Minimum direct gap and volume per atom of crystals that contain boron

The table below lists minimum direct gap and volume per atom for 12 crystals that contain boron. All values were calculated with r2SCAN in VASP.

```
crystal    structure  minimum direct gap (eV)  volume per atom (Å³)
LiSiBO4          I-4                     7.92                  9.41
AlBN2         Pmc2_1                     5.24                  8.05
Al2GaB3N6       P31m                     4.75                  8.35
BaSc2B2O7        R32                     4.64                 17.80
AlB2N3            Cc                     4.07                  8.92
AlB2N3            Cm                     3.89                  8.63
B6As            R-3m                     2.97                  9.24
B6Sb            R-3m                     2.62                 10.35
Y2Al3B3N8         Pm                     1.79                 10.25
Al2In2BN5      I-4m2                     1.42                 11.27
Al3BAs2P2         Pm                     0.98                 19.17
Al2B3Sb5        Imm2                     0.26                 22.28
```

The volume per atom of Al2B3Sb5 is the largest here, 22.28 Å³. The volume per atom of AlBN2 is the smallest, 8.05 Å³. Minimum direct gap and volume per atom mostly move in opposite directions. Where the minimum direct gap is larger, the volume per atom is usually smaller. LiSiBO4 and AlB2N3 (Cm) go against this. LiSiBO4 has the larger minimum direct gap, 7.92 eV against 3.89 eV. Yet its volume per atom is larger, 9.41 Å³ against 8.63 Å³. For the 6 crystals that contain nitrogen, I get a mean volume per atom of 9.25 Å³. The remaining ones give 14.71 Å³. Not all of these crystals are known to be makeable. Calculations of this kind cannot settle that. Some exist only on paper.